## Computed density of states near the Fermi level and work function of films with (10-10) faces that contain carbon

For 7 films with (10-10) faces that contain carbon, the table reports the density of states near the Fermi level and work function. These are calculated values: CP2K was used with PBEsol throughout. The calculations use structures that had first been relaxed with PBE.

```
crystal        crystal structure    film  DOS within 0.2 eV of the Fermi level (states/eV per atom)  work function (eV)
Nb2C(10-10)            CdI2 type  10.8 Å                                                      0.691                3.23
Ta2C(10-10)            CdI2 type  13.5 Å                                                      0.652                3.71
Ti3CN2(10-10)              P-3m1   5.2 Å                                                      0.498                3.88
Ti2CN(10-10)                R-3m   5.2 Å                                                      0.653                4.05
Nb2AlC(10-10)           P6_3/mmc  13.5 Å                                                      0.538                4.08
Hf3CN2(10-10)              P-3m1   8.4 Å                                                      0.343                4.13
WMoC2(10-10)               P-3m1  10.1 Å                                                      0.364                4.78
```

Crystals with a higher density of states near the Fermi level mostly have a smaller work function, though not in every case. Compare Ti2CN(10-10) with Ta2C(10-10). Although Ti2CN(10-10) has the higher density of states near the Fermi level (0.653 states/eV per atom, against 0.652 states/eV per atom for Ta2C(10-10)), its work function of 4.05 eV is larger than the 3.71 eV of Ta2C(10-10). Nb2C(10-10) has the highest density of states near the Fermi level in this set, 0.691 states/eV per atom, while Hf3CN2(10-10) has the lowest, 0.343 states/eV per atom.